Volume per atom and density computed for crystals of space group P4/mmm

The table below lists the volume per atom and density of 13 crystals of space group P4/mmm, calculated with SevenNet-0 in SevenNet 0.13.0. The mean atomic mass is not a result of the calculations. It follows directly from the chemical formula.

```
crystal	mean atomic mass (u)	volume per atom (Å³)	density (g/cm³)
Cs2IBr	118	47.41	4.1
Zn2Sn2TeSe3	92	24.70	6.2
Sn2AsP	86	23.11	6.2
TiNbRu2	86	15.40	9.2
Al3Cu	36	15.00	4.0
NiW	121	13.44	15.0
NiRh	81	12.76	10.5
La2VCrO6	48	12.31	6.4
MnFeBi2O6	62	12.22	8.5
LaGdV2O6	49	12.17	6.7
MnAl2Co	42	12.16	5.7
Li2TiWO6	34	11.72	4.8
AlH2F	12	11.04	1.8
```

The mean atomic mass and the volume per atom tend to rise together: where the mean atomic mass is higher, the volume per atom is usually larger too. An exception: MnFeBi2O6 has a higher mean atomic mass than Al3Cu (62 u and 36 u), but the volume per atom of MnFeBi2O6, 12.22 Å³, is smaller than that of Al3Cu, 15.00 Å³. The largest volume per atom in the table belongs to Cs2IBr, with 47.41 Å³. The smallest belongs to AlH2F, with 11.04 Å³.

Calculations of this kind do not show whether all of these crystals can be made. Some of them exist only on paper.